Calculated refractive index, elastic constant C13 and shear modulus of crystals that contain iodine

For each of 11 crystals that contain iodine, the table records the refractive index, elastic constant C13 and shear modulus as calculated with PBEsol in VASP.

| crystal | long-wavelength refractive index | C13 (GPa) | shear modulus (GPa) |
|---|---|---|---|
| LiS3I (P6_3) | 2.274 | -0.72 | 3.20 |
| RbKIBr (P4/mmm) | 1.658 | 3.53 | 6.40 |
| CsTlICl (P4mm) | 1.961 | 3.71 | 4.10 |
| CsNaI2O8 (R-3m) | 1.671 | 6.12 | 6.22 |
| K3IBr2 (P-6m2) | 1.657 | 8.92 | 6.57 |
| LiIO3 (P6_3) | 2.020 | 12.67 | 27.82 |
| K2AgI3 (P-3m1) | 1.985 | 15.39 | 4.27 |
| CaLi4Se2I2 (P4/mmm) | 2.052 | 18.10 | 11.29 |
| Ca2AsI (R-3m) | 2.564 | 19.22 | 21.08 |
| MgScSe2I (I-4m2) | 2.434 | 40.76 | 12.46 |
| MgScS2I (I-4m2) | 2.364 | 47.70 | 13.96 |

No crystal in the table exceeds the shear modulus of LiIO3, which is 27.82 GPa, and none falls below that of LiS3I, which is 3.20 GPa. Crystals with a higher elastic constant C13 tend to have a higher shear modulus as well, although the relation is not strict. One exception is MgScSe2I: its elastic constant C13 of 40.76 GPa is higher than the 12.67 GPa of LiIO3, but its shear modulus, 12.46 GPa, is lower than that of LiIO3, 27.82 GPa. A mean shear modulus of 5.75 GPa is found for the 3 crystals that contain potassium, and one of 12.52 GPa for the remainder.